Computed volume per atom, minimum direct gap and density for crystals of three elements

The 8 crystals of three elements in the table below were calculated with HISS+SOC in the unnamed code, and for each we give the volume per atom, minimum direct gap and density.

```
crystal	structure	volume per atom (Å³)	minimum direct gap (eV)	density (g/cm³)
BaW2O6	C2/m	14.919	3.1	7.432
SrW2O6	C2/m	13.827	3.1	7.356
MgTa2O6	C2/m	12.225	7.0	7.278
SiSn3O8	Cmmm	10.631	4.8	6.667
AlIn3Sb4	P3m1	32.951	0.9	5.408
AlIn3P4	P3m1	23.907	2.4	4.301
MgV2O6	C2/m	12.999	5.3	3.154
MgP2O6	C2/m	11.236	8.8	2.993
```

At the top end of the volume per atom values sits AlIn3Sb4 with 32.951 Å³. At the bottom end is SiSn3O8 with 10.631 Å³. Crystals with a larger volume per atom tend to have a smaller minimum direct gap, though not necessarily without exceptions. The trend does not hold for MgTa2O6 and SiSn3O8. Although the volume per atom of MgTa2O6 is larger (12.225 Å³ versus 10.631 Å³), its minimum direct gap (7.0 eV) is larger than that of SiSn3O8 (4.8 eV). The mean volume per atom is 12.153 Å³ among the 3 entries that contain magnesium and 19.247 Å³ among those that do not.